What follows is a table of 8 crystals of space group P-6m2. The lattice parameter a, maximum zone-centre phonon frequency without LO shift and shear modulus in it were calculated at the PBE+D3(BJ) level with SIESTA.

| crystal | a (Å) | max. phonon at Γ, no LO shift (cm⁻¹) | shear modulus (GPa) |
|---|---|---|---|
| AlGaIn2O6 | 3.3278 | 726.62 | 76 |
| Ga2TeSe | 3.9810 | 293.67 | 20 |
| KPb2PCl2 | 4.1419 | 238.58 | 15 |
| KSr2AsBr2 | 4.4002 | 191.26 | 14 |
| KSr2AsCl2 | 4.3278 | 204.14 | 14 |
| Na6BiSb | 5.3212 | 211.72 | 14 |
| Rb3BrCl2 | 4.5695 | 164.57 | 6 |
| Cs3BrCl2 | 4.8046 | 150.39 | 5 |

In this set, AlGaIn2O6 has the highest shear modulus, 76 GPa, and Cs3BrCl2 the lowest, 5 GPa. Looking down the columns, crystals with a higher shear modulus usually also show a higher maximum zone-centre phonon frequency without LO shift.

These numbers do not show which of the crystals can be made. Some of them have so far only been described on paper.